## Table of surface energy and mean nearest-neighbour distance: films that contain magnesium

SevenNet 0.13.0 calculations with SevenNet-l3i5+D3(BJ) gave the surface energy and mean nearest-neighbour distance of the 11 films that contain magnesium set out in the table.

| crystal | crystal structure | film | surface energy (J/m²) | mean nearest-neighbour distance (Å) |
|---|---|---|---|---|
| Na2MgPb(10-10) | P6_3/mmc | 4.5 Å | 0.5 | 2.981 |
| Mg2SeS(11-20) | R3m | 4.1 Å | 0.6 | 2.407 |
| MgTe(110) | zinc blende | 6.9 Å | 0.5 | 2.739 |
| Mg3Se2S(100) | I-4m2 | 6.2 Å | 0.7 | 2.455 |
| Mg4NiO5(100) | C2/m | 17.1 Å | 3.4 | 2.031 |
| MgHfTiO5(100) | C2/m | 10.0 Å | 1.6 | 1.915 |
| MgZnCdO3(100) | P2_1/m | 5.5 Å | 1.9 | 2.028 |
| Mg5TeSe3S(100) | Imm2 | 8.6 Å | 0.6 | 2.510 |
| MgPbO2(100) | P4/nmm | 8.0 Å | 0.9 | 2.085 |
| MgZnF4(100) | Cmmm | 13.4 Å | 0.6 | 1.989 |
| MgZnSe2(11-20) | R3m | 8.2 Å | 0.6 | 2.450 |

Of the crystals listed, Na2MgPb(10-10) has the largest mean nearest-neighbour distance, at 2.981 Å, whilst MgHfTiO5(100) has the smallest, at 1.915 Å. Where the mean nearest-neighbour distance is larger, the surface energy is mostly lower, though not in every case.

It does not hold for MgPbO2(100) against MgZnF4(100): mean nearest-neighbour distance 2.085 Å against 1.989 Å, but surface energy 0.9 J/m² against 0.6 J/m², so the surface energy of MgPbO2(100) is higher. With a mean nearest-neighbour distance of 2.028 Å, MgZnCdO3(100) is very near MgZnF4(100) at 1.989 Å. The surface energy is another matter: 1.9 J/m² against 0.6 J/m².